Table of density and volume per atom for crystals that contain antimony

For 18 crystals that contain antimony, the density and volume per atom were calculated with SevenNet-l3i5 using SevenNet 0.13.0, and the results are collected below. The mean atomic mass is not a calculated result but follows from the chemical formula.

| crystal | structure | mean atomic mass (u) | density (g/cm³) | volume per atom (Å³) |
|---|---|---|---|---|
| La4BiSb | I4mm | 147.7 | 7.27 | 33.73 |
| SbTe | rock salt | 124.7 | 6.51 | 31.81 |
| Ag2Sb2Te3Se | I4/mmm | 115.1 | 6.92 | 27.61 |
| Ge2Sb2Te5 | Cm | 114.1 | 5.88 | 32.24 |
| NiSb3 | Im-3 | 106.0 | 7.14 | 24.63 |
| In3SbAs2 | Cm | 102.7 | 5.35 | 31.84 |
| GeSb2Se4 | I-4m2 | 90.3 | 5.61 | 26.73 |
| Al2GaIn5Sb5P3 | Pm | 87.5 | 4.82 | 30.12 |
| Al3InSb4 | P-43m | 85.4 | 4.48 | 31.65 |
| Ga2SbAs | P-4m2 | 84.0 | 5.25 | 26.60 |
| MnCu7Sb4 | Amm2 | 82.2 | 8.17 | 16.71 |
| Co3Ni3Sb2 | P4mm | 74.5 | 9.68 | 12.80 |
| Na2Zn2SbAs | P4mm | 62.2 | 4.50 | 22.98 |
| TaSbO5 | I4mm | 54.7 | 4.80 | 18.90 |
| AlSbP2 | P-4m2 | 52.7 | 3.48 | 25.10 |
| K3SbS4 | I-43m | 45.9 | 2.50 | 30.55 |
| Al4SbAsP2 | Pm | 45.8 | 3.21 | 23.68 |
| SiSbAsO7 | P6_3 | 33.7 | 3.88 | 14.42 |

Values of volume per atom range from 12.80 Å³ for Co3Ni3Sb2 to 33.73 Å³ for La4BiSb. Across the table, a larger volume per atom and a higher mean atomic mass generally occur together. Compared with NiSb3, K3SbS4 has a larger volume per atom (30.55 Å³ versus 24.63 Å³) and yet a lower mean atomic mass (45.9 u versus 106.0 u). Averaged over the 3 crystals that contain indium, the volume per atom is 31.20 Å³, against 24.57 Å³ for the rest. NiSb3 and AlSbP2 nearly match in volume per atom (24.63 Å³, 25.10 Å³) but not in mean atomic mass (106.0 u, 52.7 u).